For 14 films with (001) faces I calculated the work function and density of states near the Fermi level with PBE, using GPAW. The results are in the table. The structures were not relaxed in these runs, as that had already been done with PBEsol.

| crystal | crystal structure | film | work function (eV) | DOS within 0.2 eV of the Fermi level (states/eV per atom) |
|---|---|---|---|---|
| Hf2Au(001) | – | 12 Å, Hf at the surface | 4.1 | 1.40 |
| Sr4AuHgC2(001) | – | 10 Å, Hg at the surface | 2.8 | 1.06 |
| TiWSi(001) | – | 7 Å, W at the surface | 4.9 | 0.70 |
| W2MoSi6(001) | Fmmm | 6.8 Å | 4.3 | 0.69 |
| RuO2(001) | rutile | 6.2 Å | 4.5 | 0.58 |
| InP(001) | rock salt | 16.4 Å | 4.6 | 0.57 |
| PdSn(001) | Pnma | 6.3 Å | 4.2 | 0.52 |
| PdSn4(001) | Ccce | 9.6 Å | 4.4 | 0.50 |
| NiGe(001) | – | 12 Å, Ge at the surface | 4.4 | 0.46 |
| TiRuGe(001) | P4/nmm | 18.2 Å | 3.9 | 0.44 |
| ZnPt(001) | P2_13 | 9.7 Å | 4.9 | 0.37 |
| NiSi(001) | P2_13 | 11.2 Å | 4.7 | 0.34 |
| ZrN(001) | rock salt | 6.8 Å | 2.3 | 0.31 |
| BeAu(001) | P2_13 | 11.6 Å | 4.2 | 0.20 |

Plotting the work function against the density of states near the Fermi level for these crystals gave no clear pattern.